### Worked example: density and volume per atom of elemental crystals

All the values in the table below come from calculations, not measurements: PBE+D3(BJ) in ABINIT was used to work out the density and volume per atom of 12 elemental crystals.

| crystal | structure | density (g/cm³) | volume per atom (Å³) |
|---|---|---|---|
| Cs | C2/m | 1.98 | 111.4 |
| B | Pm-3m | 2.76 | 6.5 |
| Si | P6/mmm | 3.23 | 14.4 |
| P | R-3m | 3.43 | 15.0 |
| As | P6/mmm | 5.08 | 24.5 |
| Ge | P6_3/mmc | 5.13 | 23.5 |
| As | Cmce | 5.95 | 20.9 |
| Ga | C2/c | 6.33 | 18.3 |
| Ga | Cmcm | 6.33 | 18.3 |
| Ga | P2_1/m | 6.35 | 18.2 |
| Ge | Imma | 6.45 | 18.7 |
| Ge | Cmmm | 6.47 | 18.6 |

Knowing the volume per atom of a crystal in this table tells us little about its density. We can work out the density from two numbers: the mean atomic mass and the volume per atom. Dividing the first by the second, with u and Å³ as units, and then multiplying by 1.6605 gives g/cm³. If we pick out the 3 crystals that contain gallium, their average density is 6.34 g/cm³. For the others, it is 4.50 g/cm³. Of the crystals in the table, Ge (Cmmm) has the highest density, at 6.47 g/cm³, and Cs has the lowest, at 1.98 g/cm³.